Effective hole mass and formation energy calculated for crystals of space group I4/mcm

The following table contains effective hole mass and formation energy for 6 crystals of space group I4/mcm. The values were calculated with VASP at the PBE level.

```
crystal,hole mass (mₑ),formation energy (eV/atom)
InTlSe2,0.552,-0.5265
Ba4NaSb3O,0.686,-1.3055
NaGaSe2,0.638,-0.8357
GaTlSe2,0.670,-0.5644
LaAlO3,1.401,-3.3175
ScInO3,0.822,-1.9449
```

The effective hole mass is mostly smaller where the formation energy is higher. This tendency is not followed by GaTlSe2 and NaGaSe2. Although GaTlSe2 has the higher formation energy (-0.5644 eV/atom against -0.8357 eV/atom), its effective hole mass is larger (0.670 mₑ against 0.638 mₑ). The 3 crystals that contain selenium have a mean formation energy of -0.6422 eV/atom, the others one of -2.1893 eV/atom.